# Maximum shift of a host atom and defect formation energy across point defects in crystals that contain strontium

The table below gives maximum shift of a host atom and defect formation energy for 9 point defects in crystals that contain strontium, all calculated with PBEsol using GPAW.

| crystal | crystal structure | defect | max. shift of a host atom (Å) | defect formation energy (eV) |
|---|---|---|---|---|
| SrLa2Se2S2 | Cc | Sr vacancy, cell of 27 atoms | 0.68 | 5.546 |
| SrZn2P2 | P-3m1 | Zn vacancy, cell of 29 atoms | 0.12 | 2.462 |
| SrWO4 | I4_1/a | W vacancy, cell of 23 atoms | 0.55 | 17.526 |
| Sr2HfTiO6 | I4/m | Hf vacancy, cell of 39 atoms | 0.20 | 16.232 |
| Sr3P4 | Fdd2 | P vacancy (8-fold site), cell of 27 atoms | 0.11 | 1.791 |
| SrPtGe3 | I4mm | Pt vacancy, cell of 24 atoms | 0.14 | 2.550 |
| SrZn13 | Fm-3c | Sr interstitial, cell of 29 atoms | 1.66 | 7.248 |
| SrSe2 | I4/mcm | Sr vacancy, cell of 23 atoms | 0.17 | 0.959 |
| SrCuP | P6_3/mmc | Cu-on-P antisite, cell of 24 atoms | 0.13 | 3.156 |

I see a general tendency for a higher defect formation energy to go with a larger maximum shift of a host atom. One exception is the Zn vacancy in SrZn2P2: its defect formation energy is higher than that of the Sr vacancy in SrSe2 (2.462 eV against 0.959 eV), yet its maximum shift of a host atom is smaller (0.12 Å against 0.17 Å).

The defects are neutral, and their energies are for atoms exchanged with the pure elements.